Here are 10 point defects in crystals that contain carbon. The distance to the site's neighbours, density of states near the Fermi level and change in volume per atom in each row come from PBEsol calculations run in the unnamed code.

```
crystal,crystal structure,defect,mean distance to neighbours (Å),DOS within 0.4 eV of the Fermi level (states/eV per atom),change in volume (%)
Hf2Ta3C5,R-3m,20% N,2.268,0.27,-0.9
Ti2CN,R-3m,25% O,2.175,0.34,-0.5
GePb2C,R3m,25% N,2.397,0.32,0.6
Zr2CN,Pmmm,"S-doped, +3% biaxial strain in the (100) plane, cell of 32 atoms",2.505,0.27,1.3
Ta5NbC3,Cm,10% V,2.073,0.35,-1.6
Si2Ge9C,P3m1,"Sn-doped, cell of 36 atoms",2.570,0.13,1.8
Ta4AlC3,P6_3/mmc,12.5% Ti,2.181,0.25,-1.3
Fe3C,Pnma,25% B,2.025,0.97,0.8
Zr8C3N5,Cm,20% O,2.361,0.28,0.1
Ti3Ta3Al2C4,P-3m1,"Nb-doped, cell of 48 atoms",2.229,0.31,0.1
```

The distance to the site's neighbours ranges from 2.025 Å for Fe3C with 25% B up to 2.570 Å for Sn-doped Si2Ge9C. Crystals with a higher density of states near the Fermi level mostly have a smaller distance to the site's neighbours. GePb2C with 25% N and Ta4AlC3 with 12.5% Ti go against this. GePb2C with 25% N has the higher density of states near the Fermi level, 0.32 states/eV per atom to 0.25 states/eV per atom, while its distance to the site's neighbours of 2.397 Å is larger than the 2.181 Å of Ta4AlC3 with 12.5% Ti.